**Results for crystals of three elements: maximum atomic spin moments**

Below are the calculated maximum atomic spin moments of 9 crystals of three elements. The calculations used v2-sregTM as implemented in VASP. All crystals were first relaxed with r2SCAN, and the calculations were then performed on the relaxed structures. The mean atomic mass depends only on the formula of a crystal and is therefore not part of the calculated results.

| crystal | structure | max. spin moment of an atom (μB) | mean atomic mass (u) |
|---|---|---|---|
| V2Zn5Pt | C222 | 1.5 | 78.0 |
| TiAlAg2 | P4/mmm | 0.8 | 72.6 |
| VGaO3 | R3c | 1.8 | 33.7 |
| Zr3VN4 | Pm-3m | 2.0 | 47.6 |
| Mn3GaCo4 | P4/mmm | 2.9 | 58.8 |
| V2Zn5Al | C222 | 2.0 | 57.0 |
| ZrVN2 | P4/mmm | 1.6 | 42.5 |
| Mn4Ga5Ni | P4/mmm | 2.7 | 62.7 |
| Mn3GaCo4 | I4/mmm | 2.8 | 58.8 |

Of all the entries, Mn3GaCo4 (P4/mmm) reaches the largest maximum atomic spin moment and TiAlAg2 the smallest, with 2.9 μB and 0.8 μB respectively. In this table, maximum atomic spin moment and mean atomic mass show no clear relation to each other. Averaged over the 3 crystals that contain manganese, the maximum atomic spin moment is 2.8 μB, while the remaining crystals average 1.6 μB.